The following table gives bulk modulus and formation energy for 11 crystals of space group P3m1 that contain germanium. Each value is a calculated one. The method is PET-OMat-S, and the program is UPET 0.3.1.

| crystal | bulk modulus (GPa) | formation energy (eV/atom) |
|---|---|---|
| Ge5Sn2C | 54.1 | 0.459 |
| CdGeN2 | 113.3 | 0.282 |
| Ge5Pb3 | 40.0 | 0.222 |
| Ge13Pb3 | 46.0 | 0.151 |
| Si4Ge3Sn5 | 50.1 | 0.130 |
| Mn2CoCuGeSn | 93.9 | -0.003 |
| FeCoRuGe | 195.3 | -0.140 |
| Pd3Pt2Ge2Sn3 | 80.9 | -0.214 |
| Pt2Ir2SiGe | 186.8 | -0.318 |
| Co3Ni5Si2Ge2 | 196.6 | -0.321 |
| Ni3PdSiGe | 170.4 | -0.397 |

There is an inverse trend between the formation energy and the bulk modulus. Crystals with a higher formation energy mostly show a lower bulk modulus. CdGeN2 and Si4Ge3Sn5 break the pattern. The formation energy is 0.282 eV/atom for CdGeN2 and 0.130 eV/atom for Si4Ge3Sn5. The bulk modulus is 113.3 GPa for CdGeN2 and 50.1 GPa for Si4Ge3Sn5, so that of CdGeN2 is higher. Among these crystals, 3 contain cobalt. Their mean bulk modulus is 161.9 GPa. For the rest it is 92.7 GPa.